Using Quantum ESPRESSO with rev-vdW-DF2, we calculated the lattice parameter a, band gap and density of 11 crystals of space group P6_3mc. The table summarises these values. The mean atomic mass follows from the formula and does not depend on the calculations.

| crystal | a (Å) | band gap (eV) | density (g/cm³) | mean atomic mass (u) |
|---|---|---|---|---|
| PbCl2 | 4.3957 | 2.88 | 5.0 | 93 |
| BiSCl | 4.0411 | 1.56 | 5.4 | 92 |
| BiSeCl | 4.1158 | 1.25 | 6.0 | 108 |
| MoTeS | 3.3538 | 0.39 | 6.7 | 85 |
| Ga4TeSe3 | 3.8753 | 0.33 | 5.1 | 80 |
| ZnIn2S4 | 3.8938 | 0.15 | 4.4 | 60 |
| ReSeS | 3.1561 | 0.00 | 8.9 | 99 |
| GePb4C3 | 3.8878 | 0.00 | 8.9 | 117 |
| GeSn4C3 | 3.7272 | 0.00 | 6.4 | 73 |
| WS2 | 3.1911 | 0.00 | 7.7 | 83 |
| TiTe2 | 3.7511 | 0.00 | 6.1 | 101 |

Averaged over the 3 crystals that contain chlorine, the band gap is 1.90 eV, compared with 0.11 eV for the remaining crystals. There is a general tendency for the lattice parameter a to be larger in crystals whose band gap is larger. Compare MoTeS with GePb4C3. Although the band gap of MoTeS (0.39 eV) is larger than that of GePb4C3 (0.00 eV), the lattice parameter a of MoTeS (3.3538 Å) is smaller than that of GePb4C3 (3.8878 Å).